Below we give the elastic constant C33, elastic constant C11 and shear modulus for 9 crystals that contain silicon, as calculated with MACE-MPA-0 in MACE.

\begin{tabular}{lrrr}
\hline
crystal & C33 (GPa) & C11 (GPa) & shear modulus (GPa) \\
\hline
SiC (wurtzite) & 573 & 456.10 & 161.67 \\
NiRu2Si2Ge (P4/mmm) & 331 & 367.58 & 61.93 \\
Fe2Co4SiSb (R-3m) & 335 & 338.18 & 64.19 \\
SiPbB2O6 (R-3) & 148 & 331.83 & 65.71 \\
Si6GeSn2C7 (P3m1) & 154 & 262.71 & 59.34 \\
BaPt4Si4 (I4/m) & 293 & 198.52 & 58.18 \\
Si9C (R3m) & 183 & 149.52 & 45.03 \\
Li4ZnAg2Si (R3m) & 107 & 103.36 & 25.61 \\
NaGaSi (P4/nmm) & 62 & 50.14 & 17.24 \\
\hline
\end{tabular}

A higher elastic constant C11 mostly goes with a higher shear modulus in this set. NiRu2Si2Ge and SiPbB2O6 illustrate a departure: the elastic constant C11 is 367.58 GPa for NiRu2Si2Ge and 331.83 GPa for SiPbB2O6, but the shear modulus of NiRu2Si2Ge (61.93 GPa) is lower than that of SiPbB2O6 (65.71 GPa). We split the table into the 3 crystals that contain carbon and the others. Their mean shear modulus is 88.68 GPa and 48.81 GPa, respectively. The highest shear modulus belongs to SiC (161.67 GPa) and the lowest shear modulus to NaGaSi (17.24 GPa).